Crystals that contain tellurium and their calculated band gaps

We calculated the band gaps of 7 crystals that contain tellurium with PW91 as implemented in Elk, and the table that follows reports the values obtained. Before these calculations, the crystal structures had been relaxed with PBE. Unlike the other columns, the mean atomic mass was not calculated but derived from the formula of each crystal.

| crystal | structure | band gap (eV) | mean atomic mass (u) |
|---|---|---|---|
| GeTe | R3m | 0.563 | 100 |
| Na4MgTe2Cl2 | I4/mmm | 0.764 | 49 |
| ZnTe | P6_3mc | 1.041 | 96 |
| LaTe | rock salt | 0.000 | 133 |
| Na4MgTe2BrCl | I4mm | 0.623 | 54 |
| Cd2HgTe2Se | I-4m2 | 0.000 | 127 |
| CdTe | zinc blende | 0.533 | 120 |

A general tendency emerges from the data, in that a lower mean atomic mass is usually found in crystals with a larger band gap. One pair that departs from this trend is ZnTe and Na4MgTe2Cl2. Although the band gap of ZnTe is larger (1.041 eV compared with 0.764 eV), its mean atomic mass of 96 u is higher than the 49 u found for Na4MgTe2Cl2.